**Net spin moment per atom and density of crystals that contain sulfur**

Here we have 10 crystals that contain sulfur, and the table gives their net spin moment per atom and density as we calculate them with PBEsol in Quantum ESPRESSO.

| crystal | net moment per atom (μB) | density (g/cm³) |
|---|---|---|
| ZnFe2S4 (spinel) | 0.29 | 4.7 |
| AlMo4S8 (F-43m) | 0.04 | 4.9 |
| VAlS3 (R32) | 0.40 | 3.4 |
| CaFe2S2O (Pmmn) | 1.11 | 3.9 |
| V2CuS4 (spinel) | 0.38 | 4.3 |
| ZnCr4FeS8 (F-43m) | 1.13 | 4.1 |
| Mn5S8 (C2/m) | 0.14 | 4.7 |
| TaVS4 (Cmmm) | 0.09 | 5.5 |
| MnCr2S4 (spinel) | 1.57 | 3.9 |
| Mn2ZnS4 (spinel) | 0.57 | 4.5 |

Of all these crystals, AlMo4S8 shows the smallest net spin moment per atom at 0.04 μB, while MnCr2S4 reaches 1.57 μB, the largest net spin moment per atom here. If we compare any two crystals, the one with the higher density most often has the smaller net spin moment per atom. Compare ZnCr4FeS8 with VAlS3. With 4.1 g/cm³ against 3.4 g/cm³, ZnCr4FeS8 has the higher density, yet its net spin moment per atom of 1.13 μB comes out larger than the 0.40 μB we find for VAlS3.